### Table of ionisation energy, minimum direct gap and electron affinity: films with (11-20) faces

The ionisation energy, minimum direct gap and electron affinity of 16 films with (11-20) faces were computed in VASP at the HSE06 level and are listed here. All calculations use structures previously relaxed with PBE.

```
crystal            crystal structure             film  ionisation energy (eV)  minimum direct gap (eV)  electron affinity (eV)
Cs2O(11-20)                     R-3m           10.7 Å                     2.7                    1.387                   1.353
ZnBeO2(11-20)                   P3m1            4.5 Å                     7.3                    4.317                   3.035
Si2Sn(11-20)                   P-3m1  6.2 Å, H-capped                     5.3                    2.120                   3.155
MgCdS2(11-20)                   P3m1            4.1 Å                     7.1                    3.928                   3.216
MgZnO2(11-20)                   P3m1            9.9 Å                     6.9                    3.666                   3.252
Al2CS(11-20)                     R3m            6.9 Å                     5.3                    1.967                   3.407
SnPbTeS(11-20)                   R3m            8.8 Å                     4.9                    1.596                   3.443
In2PN(11-20)                    P3m1            3.9 Å                     5.9                    2.536                   3.500
Cd2HgSeS2(11-20)                P3m1            4.3 Å                     6.4                    2.610                   3.740
Cd2AsBr(11-20)                  P3m1            9.0 Å                     5.5                    1.519                   4.017
Al4SbAsP2(11-20)                 R3m            8.1 Å                     5.6                    1.899                   4.022
ZnCdHgSe3(11-20)                P3m1            6.4 Å                     6.2                    2.071                   4.081
AlGaInAs3(11-20)                P3m1            6.3 Å                     5.5                    1.278                   4.506
AlGa2SbAs2(11-20)               P3m1            6.3 Å                     5.4                    1.017                   4.549
Al2GaSb3(11-20)                 P3m1            6.6 Å                     5.2                    0.935                   4.624
Ba2ScTaS6(11-20)                 R-3           10.6 Å                     6.4                    1.660                   4.710
```

- The minimum direct gap ranges from 0.935 eV for Al2GaSb3(11-20) to 4.317 eV for ZnBeO2(11-20).
- Where the minimum direct gap is larger, the ionisation energy is usually higher too.
- The tendency fails for Si2Sn(11-20) and Ba2ScTaS6(11-20). Although Si2Sn(11-20) has the larger minimum direct gap, 2.120 eV against 1.660 eV, its ionisation energy of 5.3 eV is lower than the 6.4 eV of Ba2ScTaS6(11-20).